## Calculated band gap and mean nearest-neighbour distance of single layers

For 8 single layers we collect here the band gap and mean nearest-neighbour distance, obtained from calculations with PBEsol in VASP 6.6.1.

\begin{tabular}{lrr}
\hline
crystal & band gap (eV) & mean nearest-neighbour distance (Å) \\
\hline
W3MoSeS7 & 1.78 & 2.4053 \\
W3MoSe4S4 & 1.71 & 2.4393 \\
Mo3TeSe5 & 1.44 & 2.5384 \\
HfPt3Se5S3 & 0.45 & 2.4484 \\
Zr2TiSe3S3 & 0.19 & 2.4980 \\
ZrHf2TaSe8 & 0.00 & 2.6215 \\
TiBr3 & 0.00 & 2.5263 \\
Nb2W2TeSe3S4 & 0.00 & 2.4674 \\
\hline
\end{tabular}

The 3 crystals that contain molybdenum have a mean band gap of 1.64 eV, the others one of 0.13 eV. Crystals with a larger band gap mostly show a smaller mean nearest-neighbour distance, even if a few do not follow this pattern. A counterexample is provided by Mo3TeSe5 and Nb2W2TeSe3S4. With a band gap of 1.44 eV, Mo3TeSe5 lies above Nb2W2TeSe3S4 at 0.00 eV, but its mean nearest-neighbour distance, at 2.5384 Å, is larger than the 2.4674 Å found for Nb2W2TeSe3S4.